**Point defects in crystals that contain nitrogen compared by outward shift of the neighbours, defect formation energy and maximum shift of a host atom**

The table below lists the outward shift of the neighbours, defect formation energy and maximum shift of a host atom of 15 point defects in crystals that contain nitrogen. I calculated all values with MACE-MPA-0 in MACE.

```
crystal	crystal structure	defect	mean outward shift of neighbours (Å)	defect formation energy (eV)	max. shift of a host atom (Å)
Si5GeN8	Pm	Si vacancy (site 4 of 5), cell of 27 atoms	0.4	10.3	0.849
ScInN2	P3m1	Sc vacancy, −2% biaxial strain in the (0001) plane, cell of 35 atoms	0.4	7.1	0.935
ZrHf2Sn3N8	P1	Sn vacancy (site 3 of 3), cell of 27 atoms	0.3	5.4	0.634
MgHf3N4	Pm-3m	N vacancy (next to 6 Hf), cell of 31 atoms	0.0	3.9	0.008
AlGa2N3	Cmc2_1	N vacancy (site 2 of 3), cell of 23 atoms	-0.1	3.8	0.116
Sc3AlN4	I4/mmm	N vacancy (next to 1 Al and 5 Sc), cell of 31 atoms	0.1	3.3	0.152
ZrTi5N6	C2/m	N vacancy (next to 6 Ti), cell of 23 atoms	0.1	2.6	0.084
ZrHf4N5	R-3m	Hf vacancy (site 1 of 2), cell of 39 atoms	0.1	2.4	0.094
Ga3InN4	Amm2	N vacancy (next to 3 Ga and 1 In), −0.5% biaxial strain in the (010) plane, cell of 31 atoms	-0.1	2.2	0.434
Y2ScAlN4	P2/m	Al-on-Y antisite (site 2 of 2), cell of 32 atoms	-0.1	1.4	0.212
Ga2AsN	Cm	As vacancy (site 1 of 4), cell of 31 atoms	-0.1	1.3	0.344
ZrNbCN	P4/mmm	C vacancy, cell of 31 atoms	0.1	1.0	0.102
ZrCdN2	R-3m	Cd vacancy, cell of 27 atoms	0.1	0.8	0.100
Ga4AsN3	P-43m	As vacancy, cell of 31 atoms	-0.3	0.3	0.305
InAlN2	P3m1	Al-on-In antisite (site 2 of 4), cell of 48 atoms	-0.2	-3.4	0.310
```

If I sort the table by maximum shift of a host atom, the Sc vacancy in ScInN2 comes out on top at 0.935 Å and the N vacancy in MgHf3N4 at the bottom at 0.008 Å. I looked for a link between the maximum shift of a host atom and the defect formation energy in these crystals and did not find a clear one. Averaging the maximum shift of a host atom gives 0.560 Å for the 3 crystals that contain indium and 0.250 Å for all the others.